# Table of density of states near the Fermi level and work function: single layers

Below are density of states near the Fermi level and work function for 6 single layers. The values come from LDA calculations run in PySCF 2.15.1. Geometries were taken from PBEsol relaxations done before these calculations.

| crystal | DOS within 0.2 eV of the Fermi level (states/eV per atom) | work function (eV) |
|---|---|---|
| VMoS4 | 0.506 | 6.1 |
| NbMoS4 | 0.451 | 6.2 |
| TaMoS4 | 0.405 | 6.1 |
| ReMoSe4 | 0.401 | 4.4 |
| ReMoTe4 | 0.333 | 4.5 |
| WTe2 | 0.170 | 4.5 |

Of all entries, VMoS4 shows the highest density of states near the Fermi level (0.506 states/eV per atom) and WTe2 the lowest (0.170 states/eV per atom). Work function and density of states near the Fermi level tend to rise together. A larger work function usually comes with a higher density of states near the Fermi level. WTe2 and ReMoSe4 go against this. WTe2 has the larger work function (4.5 eV against 4.4 eV), yet its density of states near the Fermi level is lower: 0.170 states/eV per atom against 0.401 states/eV per atom. Split the table into the 3 crystals that contain sulfur and the rest. The mean density of states near the Fermi level is 0.454 states/eV per atom in the first group and 0.301 states/eV per atom in the second.